Calculations with VASP at the r2SCAN level furnish the mean nearest-neighbour distance and lattice thermal conductivity at 300 K of the 11 crystals of space group R3m collected in the following table. It should be borne in mind that the mean atomic mass follows from the formula rather than from the calculations.

```
crystal      mean nearest-neighbour distance (Å)  mean atomic mass (u)  lattice thermal conductivity at 300 K (W/(m K))
ZnHgSeS                                     2.46                 94.25                                                2
AlTlAsP                                     2.48                 84.31                                               18
AlGaSbAs                                    2.51                 73.35                                               28
ZnCdSeS                                     2.41                 72.21                                               10
Zn2HgS3                                     2.36                 71.25                                                2
AlInAsP                                     2.46                 61.92                                               39
GaAlAs2                                     2.46                 61.64                                               43
Al3In2As3P2                                 2.46                 59.73                                               22
AlGaAsP                                     2.39                 50.65                                               49
GaSiP                                       2.33                 42.93                                               58
Si7Sn                                       2.38                 39.41                                               50
```

- The lattice thermal conductivity at 300 K and the mean atomic mass broadly move in opposite directions: where the one is higher, the other is usually lower.
- Compare AlTlAsP with Zn2HgS3. With 18 W/(m K) against 2 W/(m K), AlTlAsP has a higher lattice thermal conductivity at 300 K, yet its mean atomic mass of 84.31 u is higher than the 71.25 u of Zn2HgS3.
- For the other crystals the mean lattice thermal conductivity at 300 K is 38 W/(m K), while for the 3 that contain sulfur it is 5 W/(m K).